**Calculated formation energy and volume per atom for crystals of three elements**

For 16 crystals of three elements, the formation energy and volume per atom were calculated with PBEsol using VASP 6.6.1, and the table gives the results.

| crystal | formation energy (eV/atom) | volume per atom (Å³) |
|---|---|---|
| HfPdGe (half-Heusler) | -0.77 | 18.5 |
| CaCd2Sb2 (P-3m1) | -0.45 | 27.9 |
| Ag2PdO2 (Immm) | -0.24 | 13.3 |
| Nb3GeN (Cmcm) | -0.88 | 14.2 |
| CdB2H8 (P4_2nm) | -0.01 | 9.1 |
| LuInAg2 (Heusler) | -0.38 | 19.6 |
| Co3Cu3Sn2 (Pmm2) | 0.04 | 12.9 |
| SiGe2S6 (C2) | -0.36 | 22.0 |
| Ta2Nb3N5 (C2/m) | -1.17 | 10.5 |
| Re3P2S3 (P-62m) | 0.01 | 14.7 |
| TaMo3N4 (P2/m) | -0.77 | 10.0 |
| AlInSe2 (I4/mcm) | -0.20 | 23.8 |
| CdCu3S4 (P3m1) | -0.25 | 18.5 |
| Zr3HfSe8 (Pm) | -1.30 | 22.5 |
| AlWN2 (P-3m1) | -0.78 | 9.2 |
| CoNi2Pt (Pmmm) | -0.03 | 11.7 |

Of all entries, Co3Cu3Sn2 reaches the highest formation energy (0.04 eV/atom) and Zr3HfSe8 the lowest (-1.30 eV/atom). Sorting by the formation energy leaves the volume per atom without a clear pattern. HfPdGe and AlWN2 match closely in formation energy (-0.77 eV/atom, -0.78 eV/atom) yet not in volume per atom (18.5 Å³, 9.2 Å³). Averaged over the 4 crystals that contain nitrogen, the formation energy is -0.90 eV/atom, against -0.33 eV/atom for the rest.